Computed maximum shift of a host atom, density of states near the Fermi level and outward shift of the neighbours for point defects in crystals that contain palladium

For 7 point defects in crystals that contain palladium, the maximum shift of a host atom, density of states near the Fermi level and outward shift of the neighbours were calculated with r2SCAN in VASP 6.6.1. The results are given in the following table.

<table>
<tr><th>crystal</th><th>crystal structure</th><th>defect</th><th>max. shift of a host atom (Å)</th><th>DOS within 0.4 eV of the Fermi level (states/eV per atom)</th><th>mean outward shift of neighbours (Å)</th></tr>
<tr><td>Al2Pd</td><td>antifluorite</td><td>Al vacancy, cell of 47 atoms</td><td>0.13</td><td>0.3</td><td>−0.12</td></tr>
<tr><td>BaPd2</td><td>cubic Laves</td><td>Ba vacancy, cell of 23 atoms</td><td>0.47</td><td>0.3</td><td>−0.07</td></tr>
<tr><td>Zn3Pd</td><td>P-6m2</td><td>Pd vacancy, cell of 35 atoms</td><td>0.09</td><td>0.3</td><td>−0.06</td></tr>
<tr><td>PdBi</td><td>NiAs type</td><td>Pd vacancy, cell of 31 atoms</td><td>0.07</td><td>0.5</td><td>−0.05</td></tr>
<tr><td>PdPb2</td><td>I4/mcm</td><td>Pb vacancy, cell of 23 atoms</td><td>0.22</td><td>0.5</td><td>−0.03</td></tr>
<tr><td>Hf2Pd</td><td>I4/mmm</td><td>Pd-on-Hf antisite, cell of 27 atoms</td><td>0.11</td><td>0.7</td><td>0.02</td></tr>
<tr><td>PdSe2</td><td>Pa-3</td><td>Pd-on-Se antisite, cell of 24 atoms</td><td>0.15</td><td>0.6</td><td>0.04</td></tr>
</table>

Of the crystals in the table, the Pd-on-Se antisite in PdSe2 has the largest outward shift of the neighbours, at 0.04 Å, and the Al vacancy in Al2Pd has the smallest, at −0.12 Å. The data indicate that outward shift of the neighbours and density of states near the Fermi level tend to increase together. A larger outward shift of the neighbours is mostly accompanied by a higher density of states near the Fermi level. This does not hold for the Pd-on-Se antisite in PdSe2 and the Pd-on-Hf antisite in Hf2Pd. The outward shift of the neighbours is 0.04 Å for the Pd-on-Se antisite in PdSe2 and 0.02 Å for the Pd-on-Hf antisite in Hf2Pd, whereas the density of states near the Fermi level is 0.6 states/eV per atom for the Pd-on-Se antisite in PdSe2 and 0.7 states/eV per atom for the Pd-on-Hf antisite in Hf2Pd, so that the density of states near the Fermi level of the Pd-on-Se antisite in PdSe2 is lower.